The table below lists the volume per atom and lattice parameter c of 7 crystals of space group P2_12_12, all calculated with MACE-MPA-0 in MACE.

| crystal | volume per atom (Å³) | c (Å) |
|---|---|---|
| HfTiO4 | 11.495 | 5.687 |
| Y4SO5 | 16.185 | 6.016 |
| HfO2 | 11.027 | 4.927 |
| Y4S5O | 22.557 | 6.563 |
| HfSnO4 | 12.368 | 5.779 |
| SiGeO4 | 8.688 | 5.242 |
| ZrSiO4 | 10.258 | 5.381 |

The largest volume per atom belongs to Y4S5O and the smallest volume per atom to SiGeO4, with 22.557 Å³ and 8.688 Å³ respectively. There is a general tendency for a larger volume per atom to come with a larger lattice parameter c, with some exceptions. Not every crystal fits, though. SiGeO4 has a lattice parameter c of 5.242 Å against 4.927 Å for HfO2, but its volume per atom, at 8.688 Å³, is smaller than the 11.027 Å³ of HfO2.